Data on volume per atom and density for elemental crystals

For 16 elemental crystals, the volume per atom and density were calculated with PET-OMat-S using UPET and are given below.

```json
[
  {"crystal": "Rb (I4_1/amd)", "volume per atom (Å³)": 95.23, "density (g/cm³)": 1.5},
  {"crystal": "Al (R-3m)", "volume per atom (Å³)": 23.76, "density (g/cm³)": 1.9},
  {"crystal": "Al (I4_1/amd)", "volume per atom (Å³)": 19.31, "density (g/cm³)": 2.3},
  {"crystal": "Ti (I4/mmm)", "volume per atom (Å³)": 17.22, "density (g/cm³)": 4.6},
  {"crystal": "Ge (R-3)", "volume per atom (Å³)": 21.68, "density (g/cm³)": 5.6},
  {"crystal": "Ga (fcc)", "volume per atom (Å³)": 18.87, "density (g/cm³)": 6.1},
  {"crystal": "Te (Pmma)", "volume per atom (Å³)": 34.06, "density (g/cm³)": 6.2},
  {"crystal": "Bi (P4/nmm)", "volume per atom (Å³)": 35.15, "density (g/cm³)": 9.9},
  {"crystal": "Mo (fcc)", "volume per atom (Å³)": 15.97, "density (g/cm³)": 10.0},
  {"crystal": "Pb (I4_1/amd)", "volume per atom (Å³)": 33.22, "density (g/cm³)": 10.4},
  {"crystal": "Ru (R-3m)", "volume per atom (Å³)": 13.80, "density (g/cm³)": 12.2},
  {"crystal": "Au (C2/m)", "volume per atom (Å³)": 18.02, "density (g/cm³)": 18.2},
  {"crystal": "W (Cccm)", "volume per atom (Å³)": 16.56, "density (g/cm³)": 18.4},
  {"crystal": "W (Pm-3n)", "volume per atom (Å³)": 16.42, "density (g/cm³)": 18.6},
  {"crystal": "Pt (I4/mmm)", "volume per atom (Å³)": 15.76, "density (g/cm³)": 20.5},
  {"crystal": "Ir (bcc)", "volume per atom (Å³)": 15.07, "density (g/cm³)": 21.2}
]
```

The volume per atom spans from 13.80 Å³ for Ru to 95.23 Å³ for Rb. In most cases, the density is lower where the volume per atom is larger.

Compared with Ti, Pb has a larger volume per atom, 33.22 Å³ against 17.22 Å³, and nevertheless a higher density, 10.4 g/cm³ against 4.6 g/cm³. A larger volume per atom would lower the density of Pb, but its atoms weigh 207.2 u on average, compared with 47.9 u for Ti. The heavier atoms make Pb the denser of the two. The comparison of Bi with Al (I4_1/amd) shows the same kind of deviation, as Bi has a larger volume per atom, 35.15 Å³ compared with 19.31 Å³, and nevertheless a higher density, 9.9 g/cm³ compared with 2.3 g/cm³. Comparing Bi with Al (I4_1/amd), the former has the larger volume per atom yet the higher density. The difference in mean atomic mass, 209.0 u versus 27.0 u, explains this. Although Mo and Pt share almost the same volume per atom (15.97 Å³, 15.76 Å³), their densities differ clearly, at 10.0 g/cm³ and 20.5 g/cm³.